We calculated the minimum direct gaps of 7 crystals that contain sulfur with mBJ, using VASP 6.6.1. The table collects the results. The crystal structures were relaxed beforehand with r2SCAN, a different method from the one used here. The mean atomic mass is not a calculated result. It follows from the formula.

| crystal | minimum direct gap (eV) | mean atomic mass (u) |
|---|---|---|
| ZnS (P3m1) | 3.8 | 49 |
| ScAuS2 (R-3m) | 2.5 | 77 |
| Ag3AsS3 (C2/c) | 2.3 | 71 |
| CdCuAgSiS4 (I-4) | 1.7 | 55 |
| ZnAu2SiS4 (I-42m) | 1.3 | 77 |
| In4Te5S (Cm) | 1.2 | 113 |
| BeAu2SnS4 (I-4) | 0.6 | 81 |

The minimum direct gap ranges from 0.6 eV for BeAu2SnS4 up to 3.8 eV for ZnS. Crystals with a higher mean atomic mass mostly have a smaller minimum direct gap. ScAuS2 and CdCuAgSiS4 go against this. ScAuS2 has the higher mean atomic mass, 77 u to 55 u, while its minimum direct gap of 2.5 eV is larger than the 1.7 eV of CdCuAgSiS4.